# Sheets that contain sulfur compared by minimum direct gap and layer spacing

Below are the minimum direct gap and layer spacing of 12 sheets that contain sulfur. The values are results of r2SCAN+rVV10 calculations carried out with VASP.

```
crystal	form	minimum direct gap (eV)	layer spacing (Å)
GeS	2 layers	1.605	5.27
Pt2Se3S	2 layers	1.191	5.43
Hf2TiS6	2 layers	1.390	5.86
ZrS2	2 layers	1.994	5.89
SnS2	5 layers	2.064	5.97
ZrSeS	turned 180°, S over S	1.540	6.12
Mo2Te3S	2 layers	0.815	7.08
GaInS2	4 layers	1.070	7.90
Sb4Se3S3	2 layers	0.753	9.55
Sb4Te2Se3S	2 layers	0.495	9.88
GeSnSeS	2 layers	1.368	11.17
Ge2Sb2S5	parallel, S over Sb	0.659	15.68
```

SnS2 has the largest minimum direct gap (2.064 eV) and Sb4Te2Se3S the smallest (0.495 eV). A larger minimum direct gap usually goes together with a smaller layer spacing in this table. This does not hold for SnS2 and Pt2Se3S: SnS2 has the larger minimum direct gap of the two, 2.064 eV compared with 1.191 eV, while its layer spacing of 5.97 Å is larger than the 5.43 Å of Pt2Se3S. The mean minimum direct gap is 0.636 eV for the 3 crystals that contain antimony and 1.449 eV for all other crystals in the table. Hf2TiS6 and GeSnSeS differ little in minimum direct gap (1.390 eV against 1.368 eV) but clearly in layer spacing (5.86 Å against 11.17 Å).